This table gives calculated density of states near the Fermi level and maximum atomic spin moment for 6 crystals that contain selenium. The method is vdW-DF-cx, and the calculations were done in VASP 6.6.1. The crystal structures were relaxed beforehand with PBE+D3(BJ). No calculation lies behind the mean atomic mass. It follows directly from the formula.

```
crystal,mean atomic mass (u),DOS within 0.2 eV of the Fermi level (states/eV per atom),max. spin moment of an atom (μB)
V2Se3S (P3m1),61.81,0.49,0.786
VGaSe2S2 (P-4m2),57.12,0.49,1.052
VSnSe4 (P2/m),80.92,0.57,0.814
NbVSe2S2 (P3m1),60.99,0.67,0.789
TiReSe4 (P-6m2),91.66,0.74,0.002
VSe2 (CdI2 type),69.63,0.80,0.000
```

VGaSe2S2 has the largest maximum atomic spin moment in the table, 1.052 μB. The smallest maximum atomic spin moment belongs to VSe2, at 0.000 μB. In most pairs of crystals, the one with the higher density of states near the Fermi level has the smaller maximum atomic spin moment. Not every crystal fits. VSnSe4 has the higher density of states near the Fermi level (0.57 states/eV per atom, against 0.49 states/eV per atom for V2Se3S) but the larger maximum atomic spin moment (0.814 μB, against 0.786 μB). Taken as a group, the 3 crystals that contain sulfur have a mean maximum atomic spin moment of 0.876 μB. The remaining crystals have a mean of 0.272 μB.